Table of mean nearest-neighbour distance and band gap for 19 films that contain arsenic. The calculations were done in the unnamed code with PBEsol.

| crystal | crystal structure | film | mean nearest-neighbour distance (Å) | band gap (eV) |
|---|---|---|---|---|
| Si3As3N(0001) | P6_3/m | 5.7 Å | 2.0648 | 1.0 |
| GaIn2AsN2(010) | Imm2 | 3.7 Å | 2.0694 | 0.0 |
| In3AsPN(11-20) | P3m1 | 4.0 Å | 2.2991 | 1.6 |
| BeSnAs2(110) | I-42d | 15.8 Å | 2.3301 | 0.3 |
| MnCrAs2(010) | Pmc2_1 | 12.2 Å | 2.3495 | 0.0 |
| NiRhAs(100) | P4/nmm | 5.3 Å | 2.3507 | 0.0 |
| CuGe2As3(010) | Cc | 17.8 Å | 2.3571 | 0.0 |
| ZrNi4As2(001) | P4_2/mnm | 7.4 Å | 2.3665 | 0.0 |
| VCrAs2(010) | Pmc2_1 | 18.5 Å | 2.3690 | 0.0 |
| Ga3As2P(11-20) | P3m1 | 7.9 Å | 2.3828 | 1.0 |
| ThCo2As2(100) | P4/nmm | 8.3 Å | 2.4113 | 0.0 |
| GaAs(11-20) | wurtzite | 6.0 Å | 2.4323 | 0.8 |
| AlAuAsBr(010) | Cc | 18.2 Å | 2.4339 | 1.6 |
| GaAlAs2(110) | I-42d | 18.0 Å | 2.4425 | 0.8 |
| Ga2In3As5(11-20) | R3m | 4.2 Å | 2.4790 | 1.5 |
| GaInAs2(11-20) | R3m | 12.5 Å | 2.4875 | 0.7 |
| Ga3Sb2As(110) | Cmc2_1 | 8.3 Å | 2.4945 | 1.1 |
| Hf3As2S3(10-10) | P-62m | 18.5 Å | 2.4987 | 0.0 |
| In2AsP(11-20) | R3m | 10.6 Å | 2.5632 | 0.9 |

The mean nearest-neighbour distance runs from 2.0648 Å for Si3As3N(0001) up to 2.5632 Å for In2AsP(11-20). There is no obvious pattern linking mean nearest-neighbour distance to band gap among these crystals.